### Calculated density, density of states near the Fermi level and volume per atom of crystals of space group P4/mmm that contain tungsten

Using PBEsol in GPAW 26.7.0, I worked out the density, density of states near the Fermi level and volume per atom for 10 crystals of space group P4/mmm that contain tungsten, and these calculated values make up the table below. The mean atomic mass was not calculated but simply worked out from each formula.

| crystal | mean atomic mass (u) | density (g/cm³) | DOS within 0.2 eV of the Fermi level (states/eV per atom) | volume per atom (Å³) |
|---|---|---|---|---|
| TaWN2 | 98.2 | 15.91 | 0.48 | 10.25 |
| Ga5PtW2 | 113.9 | 12.39 | 0.53 | 15.26 |
| PtW2Ge5 | 115.7 | 12.19 | 0.78 | 15.77 |
| NbW3 | 161.1 | 16.68 | 0.38 | 16.04 |
| V3W | 84.2 | 10.20 | 1.40 | 13.70 |
| Ta3Al5W2 | 104.5 | 10.92 | 0.57 | 15.90 |
| NbW | 138.4 | 13.66 | 0.64 | 16.82 |
| WMo3 | 117.9 | 12.71 | 0.56 | 15.41 |
| WSiGe | 94.9 | 11.12 | 0.18 | 14.17 |
| WMo | 139.9 | 14.66 | 0.81 | 15.85 |

In most cases a higher density goes with a higher mean atomic mass. One exception concerns TaWN2 and PtW2Ge5. The density is higher for TaWN2 (15.91 g/cm³) than for PtW2Ge5 (12.19 g/cm³), while the mean atomic mass of TaWN2, at 98.2 u, is lower than that of PtW2Ge5, at 115.7 u. PtW2Ge5 has heavier atoms than TaWN2, yet it is the less dense crystal. This is because density equals the mean atomic mass divided by the volume per atom, and each atom in PtW2Ge5 occupies more room (15.77 Å³ against 10.25 Å³). NbW3 comes out with the highest density in the table, 16.68 g/cm³, whilst V3W has the lowest density, 10.20 g/cm³.